Below are volume per atom and transverse speed of sound of 12 crystals that contain rubidium, all computed with SevenNet-l3i5 in SevenNet 0.13.0.

```
crystal                 structure  volume per atom (Å³)  transverse speed of sound (km/s)
CsRbGa6                        Cm                 26.47                             1.380
RbCOF3                     P2_1/c                 16.70                             1.249
CsRbBr2                    P4/mmm                 39.79                             1.222
CsRb3K2Br6                   Cmmm                 36.91                             1.238
Rb2Cd8As5P                     Pm                 28.16                             1.574
Rb2Zr2O5                   P4/mmm                 17.35                             2.810
RbLaHf2S6                  P4/mmm                 24.45                             2.576
Rb2WCl6                     Fm-3m                 30.18                             1.033
RbNiF3           cubic perovskite                 14.14                             2.986
RbKNb2O6                   P4/mmm                 13.55                             4.590
RbLaRu2O6                  P4/mmm                 12.86                             3.074
RbKIn2B2P4H2O18                P1                 12.81                             2.884
```

A higher transverse speed of sound tends to go with a smaller volume per atom. Against this tendency, the transverse speed of sound of Rb2Cd8As5P exceeds that of RbCOF3 (1.574 km/s against 1.249 km/s), while its volume per atom is larger: 28.16 Å³ against 16.70 Å³.